## Computed density of states near the Fermi level and defect formation energy for a set of point defects in crystals that contain nitrogen

The data set covers 13 point defects in crystals that contain nitrogen. For each of them the density of states near the Fermi level and defect formation energy were calculated in Quantum ESPRESSO 7.5 with PBE, and the results are listed in the table.

| crystal | crystal structure | defect | DOS within 0.4 eV of the Fermi level (states/eV per atom) | defect formation energy (eV) |
|---|---|---|---|---|
| Ta2WMoN4 | P-6m2 | W vacancy, cell of 31 atoms | 0.369 | 1.368 |
| TaN | WC type | H interstitial, cell of 37 atoms | 0.073 | 1.089 |
| TaNbN2 | Pmm2 | Ta vacancy, cell of 31 atoms | 0.238 | 3.446 |
| ZrHfCrN3 | P3m1 | Cr vacancy, cell of 23 atoms | 0.279 | 0.371 |
| GaIn2As2N | P3m1 | In-on-Ga antisite, cell of 24 atoms | 0.107 | 0.752 |
| TaNbN | P31m | Nb-on-Ta antisite, cell of 27 atoms | 0.405 | -0.046 |
| WMoN2 | P-6m2 | Mo vacancy, +1% biaxial strain in the (0001) plane, cell of 35 atoms | 0.468 | -2.017 |
| HfTi3CN3 | P4/mmm | Hf vacancy, cell of 31 atoms | 0.332 | 4.926 |
| W3MoN4 | P3m1 | W vacancy (site 3 of 3), cell of 31 atoms | 0.605 | 1.465 |
| Hf3N2 | R-3m | Hf vacancy (3-fold site), cell of 34 atoms | 0.455 | 1.399 |
| Zr2Hf3N5 | R-3m | N vacancy (site 2 of 3), cell of 29 atoms | 0.338 | 3.149 |
| TaNbCN | P-6 | Nb vacancy (6-fold site), cell of 35 atoms | 0.405 | 6.536 |
| AlGaAsN | R3m | Ga vacancy, cell of 27 atoms | 0.125 | -0.635 |

Of all entries, the Nb vacancy in TaNbCN has the highest defect formation energy, at 6.536 eV, while the Mo vacancy in WMoN2 has the lowest defect formation energy, at -2.017 eV. There is no evident connection between the density of states near the Fermi level and the defect formation energy of the crystals listed here. Averaged over the 3 crystals that contain niobium, the defect formation energy is 3.312 eV. For the remaining crystals the mean is 1.187 eV. All defects are neutral, and their energies refer to atoms exchanged with the pure elements.